# Calculated values: lattice parameter a and minimum direct gap of crystals of the CsCl type

All values below are calculated results, not measurements: lattice parameter a and minimum direct gap of 7 crystals of the CsCl type, obtained with PW91 using GPAW 26.7.0.

```json
[
  {"crystal": "CsH", "a (Å)": 3.8319, "minimum direct gap (eV)": 2.749},
  {"crystal": "CsCl", "a (Å)": 4.1844, "minimum direct gap (eV)": 5.068},
  {"crystal": "TlI", "a (Å)": 4.2619, "minimum direct gap (eV)": 2.029},
  {"crystal": "KI", "a (Å)": 4.3313, "minimum direct gap (eV)": 3.627},
  {"crystal": "CsBr", "a (Å)": 4.3785, "minimum direct gap (eV)": 4.296},
  {"crystal": "RbI", "a (Å)": 4.4786, "minimum direct gap (eV)": 3.593},
  {"crystal": "CsI", "a (Å)": 4.6564, "minimum direct gap (eV)": 3.801}
]
```

Knowing the lattice parameter a of a crystal here tells you little about its minimum direct gap. Splitting the table, the 4 crystals that contain iodine average 4.4321 Å in lattice parameter a, against 4.1316 Å for all others. Of all entries, CsI has the largest lattice parameter a, at 4.6564 Å. CsH has the smallest, at 3.8319 Å.